The following 18 point defects in crystals that contain selenium are listed with their substitution energy and distance to the site's neighbours, as calculated with PET-OMat-S+D3(BJ) in the program UPET.

<table>
<tr><th>crystal</th><th>crystal structure</th><th>defect</th><th>substitution energy (eV)</th><th>mean distance to neighbours (Å)</th></tr>
<tr><td>Zr2SeS3</td><td>P3m1</td><td>Sb-doped, cell of 24 atoms</td><td>3.0</td><td>2.92</td></tr>
<tr><td>HfSe2</td><td>CdI2 type</td><td>Nb-doped, cell of 27 atoms</td><td>2.0</td><td>2.63</td></tr>
<tr><td>InSe</td><td>P-6m2</td><td>Bi-doped, cell of 32 atoms</td><td>1.9</td><td>2.87</td></tr>
<tr><td>MgZnSe2</td><td>P3m1</td><td>P-doped, cell of 36 atoms</td><td>1.6</td><td>2.34</td></tr>
<tr><td>Mo2TeSe3</td><td>P3m1</td><td>Sb-doped, −1.5% biaxial strain in the (0001) plane, cell of 24 atoms</td><td>1.5</td><td>2.74</td></tr>
<tr><td>In4TeSe2S</td><td>P3m1</td><td>As-doped, cell of 32 atoms</td><td>1.4</td><td>2.62</td></tr>
<tr><td>Ga8Se7S</td><td>Cm</td><td>Ge-doped, cell of 32 atoms</td><td>1.2</td><td>2.44</td></tr>
<tr><td>Ga8Se5S3</td><td>P3m1</td><td>Si-doped, cell of 48 atoms</td><td>1.1</td><td>2.38</td></tr>
<tr><td>BiSbSe2Br2</td><td>P2_1/m</td><td>As-doped, cell of 24 atoms</td><td>1.1</td><td>2.72</td></tr>
<tr><td>MoSeS</td><td>P-6m2</td><td>P-doped, cell of 24 atoms</td><td>1.0</td><td>2.45</td></tr>
<tr><td>InSbTe2Se</td><td>R3m</td><td>As-doped, cell of 35 atoms</td><td>0.8</td><td>2.92</td></tr>
<tr><td>Ga3InSe3S</td><td>P3m1</td><td>Cd-doped, +2% biaxial strain in the (0001) plane, cell of 32 atoms</td><td>0.8</td><td>2.62</td></tr>
<tr><td>Mg3Te2Se</td><td>Imm2</td><td>Li-doped, cell of 30 atoms</td><td>0.4</td><td>2.64</td></tr>
<tr><td>GaInSe2</td><td>R3m</td><td>Zn-doped, cell of 28 atoms</td><td>0.3</td><td>2.54</td></tr>
<tr><td>Se</td><td>P3_121</td><td>S-doped, cell of 27 atoms</td><td>0.0</td><td>2.27</td></tr>
<tr><td>BiSe</td><td>P-3m1</td><td>Cl-doped, cell of 36 atoms</td><td>-0.4</td><td>2.96</td></tr>
<tr><td>Ga4TeSeS2</td><td>P3m1</td><td>Al-doped, cell of 32 atoms</td><td>-0.5</td><td>2.37</td></tr>
<tr><td>SnSeS</td><td>P3m1</td><td>Cl-doped, −1.2% biaxial strain in the (0001) plane, cell of 27 atoms</td><td>-1.2</td><td>2.76</td></tr>
</table>

Among these crystals, the distance to the site's neighbours is largest for Cl-doped BiSe and smallest for S-doped Se, at 2.96 Å and 2.27 Å respectively. No consistent pattern links the distance to the site's neighbours to the substitution energy in these data. Although their distance to the site's neighbours is almost identical, at 2.74 Å for Sb-doped Mo2TeSe3 and 2.76 Å for Cl-doped SnSeS, the two differ clearly in substitution energy, with 1.5 eV and -1.2 eV. All defects considered are neutral. Their energies refer to atoms exchanged with the pure elements.